### Maximum lasting d-shell moment and band gap calculated for crystals of space group C2/m

The values in the table were obtained from PBEsol+DMFT calculations in w2dynamics 1.1.5 on the bands of Quantum ESPRESSO 7.5 and cover the maximum lasting d-shell moment and band gap of 7 crystals of space group C2/m. The geometries came from an earlier relaxation with PBEsol. The calculations assume a paramagnet at 600 K. The mean atomic mass was taken from the chemical formula and was not calculated.

| crystal | mean atomic mass (u) | max. lasting moment of a d shell (μB) | band gap (eV) |
|---|---|---|---|
| V2CdO6 | 34.5 | 0.00 | 3.0 |
| CoPd5 | 98.5 | 1.92 | 0.0 |
| Fe2As2O7 | 34.0 | 3.84 | 1.0 |
| Fe2Sb2O7 | 42.5 | 3.86 | 0.0 |
| Fe2P2O7 | 26.0 | 3.87 | 3.9 |
| CrAu4 | 168.0 | 4.33 | 0.0 |
| Fe2N2O7 | 22.9 | 4.78 | 3.2 |

On the whole, the mean atomic mass was lower where the band gap was larger, although the tendency was not strict. Comparing V2CdO6 with Fe2As2O7 went against the tendency: the band gap of V2CdO6 was larger (3.0 eV against 1.0 eV), yet its mean atomic mass was higher (34.5 u against 34.0 u). For Fe2N2O7 3.2 eV, Fe2P2O7 3.9 eV, Fe2As2O7 1.0 eV, Fe2Sb2O7 0.0 eV, which differed only in one element taken from further down the same group, the band gap did not rise or fall consistently.